This table collects our PBE results for the maximum zone-centre phonon frequency without LO shift, density of states near the Fermi level and bulk modulus of 11 crystals of space group Cmmm that contain oxygen. We run all calculations in the unnamed code.

```
crystal,"max. phonon at Γ, no LO shift (cm⁻¹)",DOS within 0.2 eV of the Fermi level (states/eV per atom),bulk modulus (GPa)
TaTeO,563,0.6,131.54
TaSeO,593,0.5,152.16
TaSO,592,0.5,169.65
NbGeO4,702,0.2,208.00
NbCrO4,702,0.2,208.76
HfNbO4,735,0.5,216.25
TaRuO4,699,0.5,228.79
TiWO4,649,0.6,234.17
TaIrO4,712,0.2,249.62
NbOsO4,699,0.5,250.08
NbSiO4,843,0.2,260.01
```

TaTeO gives the lowest maximum zone-centre phonon frequency without LO shift we find in this table, 563 cm⁻¹, while NbSiO4 gives the highest maximum zone-centre phonon frequency without LO shift, 843 cm⁻¹. The density of states near the Fermi level tends to fall as the maximum zone-centre phonon frequency without LO shift rises: where the maximum zone-centre phonon frequency without LO shift is higher, the density of states near the Fermi level is mostly lower. HfNbO4 and NbGeO4 go against this tendency. The maximum zone-centre phonon frequency without LO shift of HfNbO4 is higher (735 cm⁻¹ against 702 cm⁻¹), yet its density of states near the Fermi level is higher (0.5 states/eV per atom against 0.2 states/eV per atom). Likewise, TiWO4 shows the higher maximum zone-centre phonon frequency without LO shift (649 cm⁻¹, compared with 592 cm⁻¹ for TaSO), while its density of states near the Fermi level is higher: 0.6 states/eV per atom against 0.5 states/eV per atom for TaSO. NbCrO4 and TaRuO4 have nearly the same maximum zone-centre phonon frequency without LO shift (702 cm⁻¹ and 699 cm⁻¹), but clearly different values of density of states near the Fermi level: 0.2 states/eV per atom and 0.5 states/eV per atom. Down one group, the maximum zone-centre phonon frequency without LO shift follows no single direction: TaSO 592 cm⁻¹, TaSeO 593 cm⁻¹, TaTeO 563 cm⁻¹.